All values in this table were calculated with LDA, using CP2K 2026.2. It covers the maximum gap near the Fermi level, distance to the site's neighbours and change in volume per atom of 9 chlorine-doped crystals.

| crystal | crystal structure | defect | max. gap near the Fermi level (eV) | mean distance to neighbours (Å) | change in volume (%) |
|---|---|---|---|---|---|
| MgZnAl4O8 | F-43m | Cl-doped, cell of 28 atoms | 4.09 | 2.3588 | 6.10 |
| MoSeS | C2/m | Cl-doped, cell of 24 atoms | 0.52 | 2.4682 | −0.34 |
| Zn6TeSe3S2 | Pm | Cl-doped, cell of 24 atoms | 0.50 | 2.5418 | 1.33 |
| MoS2 | P6_3/mmc | Cl-doped, cell of 24 atoms | 0.43 | 2.4841 | −0.22 |
| MoTeSe | P6_3mc | Cl-doped, +1% biaxial strain in the (0001) plane, cell of 24 atoms | 0.40 | 2.4796 | −0.46 |
| Sb2TeSeS | R3m | Cl-doped, −1.5% biaxial strain in the (0001) plane, cell of 35 atoms | 0.34 | 2.9892 | 0.56 |
| GeBi4Te7 | P-3m1 | Cl-doped, cell of 36 atoms | 0.33 | 2.9833 | −0.20 |
| Sb2Te2Se | P-1 | Cl-doped, cell of 30 atoms | 0.24 | 3.0814 | 0.42 |
| Sb2TeSe2 | R3m | Cl-doped, +3% biaxial strain in the (0001) plane, cell of 35 atoms | 0.21 | 2.9409 | −0.64 |

- As a rule, where the distance to the site's neighbours was larger, the maximum gap near the Fermi level was smaller.
- Cl-doped Zn6TeSe3S2 and Cl-doped MoTeSe went against this trend. Cl-doped Zn6TeSe3S2 had the larger distance to the site's neighbours of the two (2.5418 Å against 2.4796 Å), yet its maximum gap near the Fermi level was larger: 0.50 eV against 0.40 eV.
- The tendency likewise did not hold for Cl-doped Sb2TeSeS and Cl-doped Sb2TeSe2. The distance to the site's neighbours of Cl-doped Sb2TeSeS was larger at 2.9892 Å, compared with 2.9409 Å for Cl-doped Sb2TeSe2, while its maximum gap near the Fermi level was larger, at 0.34 eV compared with 0.21 eV.
- Of all entries, Cl-doped MgZnAl4O8 had the largest maximum gap near the Fermi level (4.09 eV) and Cl-doped Sb2TeSe2 the smallest (0.21 eV).
- The mean maximum gap near the Fermi level was 0.34 eV among the 6 crystals that contain tellurium and 1.68 eV among the rest.